# Computed mean nearest-neighbour distance, minimum direct gap and energy above the bulk for single layers

Listed here are 10 single layers with their mean nearest-neighbour distance, minimum direct gap and energy above the bulk, calculated with rev-vdW-DF2 in Quantum ESPRESSO 7.5.

| crystal | mean nearest-neighbour distance (Å) | minimum direct gap (eV) | energy above the bulk (J/m²) |
|---|---|---|---|
| MgCl2 | 2.5139 | 5.94 | 0.19 |
| PbBr2 | 3.0575 | 3.12 | 0.16 |
| InBr3 | 2.7128 | 2.83 | 0.18 |
| SbI3 | 3.0488 | 2.30 | 0.19 |
| TiPbCl6 | 2.4186 | 2.04 | 0.19 |
| AlTe | 2.6155 | 1.92 | 0.25 |
| MoS2 | 2.4084 | 1.74 | 0.37 |
| HfS2 | 2.5691 | 1.37 | 0.29 |
| ZrHf4S10 | 2.5462 | 1.17 | 0.33 |
| ZrHfS4 | 2.5515 | 1.12 | 0.32 |

The minimum direct gap ranges from 1.12 eV for ZrHfS4 to 5.94 eV for MgCl2. Where the minimum direct gap is larger, the energy above the bulk is usually lower. For MgCl2 and InBr3 the order is not as expected. MgCl2 has a larger minimum direct gap (5.94 eV against 2.83 eV) and a higher energy above the bulk (0.19 J/m² against 0.18 J/m²). For the 4 crystals that contain sulfur, the mean minimum direct gap is 1.35 eV, against 3.02 eV for the rest.